Crystals that contain niobium: longitudinal speed of sound and shear modulus

Calculations with PBEsol in Quantum ESPRESSO 7.5 gave the longitudinal speed of sound and shear modulus of 12 crystals that contain niobium shown in the table.

| crystal | longitudinal speed of sound (km/s) | shear modulus (GPa) |
|---|---|---|
| Nb2VB6 (R-3m) | 9.64 | 223.1 |
| Ti3NbC4 (Pm-3m) | 9.79 | 203.5 |
| ZrNbCN (P4/mmm) | 8.40 | 186.6 |
| Nb3MoN4 (P-6m2) | 8.27 | 184.6 |
| NbWMo2 (Heusler) | 5.90 | 119.4 |
| KNbO2 (P6_3/mmc) | 7.18 | 97.7 |
| LiNbS2 (P6_3/mmc) | 6.22 | 62.8 |
| LaNbGe2O8 (I-4m2) | 6.84 | 62.1 |
| NbRuBi (half-Heusler) | 4.62 | 51.2 |
| KNbS2 (P6_3/mmc) | 5.91 | 50.5 |
| NbSiC2 (P-4m2) | 7.24 | 45.1 |
| TiNb2 (CdI2 type) | 5.30 | 39.6 |

Crystals with a higher shear modulus tend to have a higher longitudinal speed of sound. NbWMo2 departs from the tendency relative to NbSiC2: shear modulus 119.4 GPa against 45.1 GPa, longitudinal speed of sound 5.90 km/s against 7.24 km/s. Its longitudinal speed of sound is thus lower although its shear modulus is higher. For the 3 entries that contain carbon, the mean longitudinal speed of sound is 8.48 km/s. It is 6.65 km/s for all other entries.